Here we collect 9 crystals of space group R-3m that contain nitrogen and their density, volume per atom and band gap. Every value was calculated with optB88-vdW, using CP2K.

\begin{tabular}{lrrr}
\hline
crystal & density (g/cm³) & volume per atom (Å³) & band gap (eV) \\
\hline
HfTi3N4 & 7.738 & 10.143 & 0.00 \\
ZrTiN2 & 6.388 & 10.860 & 0.00 \\
ZrNCl & 4.486 & 17.360 & 1.72 \\
Ca2N & 2.222 & 23.456 & 0.00 \\
ScGaN2 & 5.562 & 10.650 & 1.56 \\
Sc6InN7 & 4.901 & 11.680 & 0.33 \\
GaAlN2 & 5.671 & 9.129 & 1.99 \\
LuGaN2 & 9.686 & 11.688 & 1.54 \\
Sr2N & 3.596 & 29.132 & 0.00 \\
\hline
\end{tabular}

On the whole, the density and the volume per atom move in opposite directions: a higher density tends to come with a smaller volume per atom. LuGaN2 and ScGaN2 go the other way. Although the density of LuGaN2 (9.686 g/cm³) is higher than that of ScGaN2 (5.562 g/cm³), the volume per atom of LuGaN2 (11.688 Å³) is larger than that of ScGaN2 (10.650 Å³). The mean atomic mass explains this one. It is 68 u for LuGaN2 and 36 u for ScGaN2, and that difference outweighs the larger volume per atom of LuGaN2, so LuGaN2 ends up denser. The mean volume per atom is 10.489 Å³ for the 3 crystals that contain gallium and 17.105 Å³ for all other crystals in the table.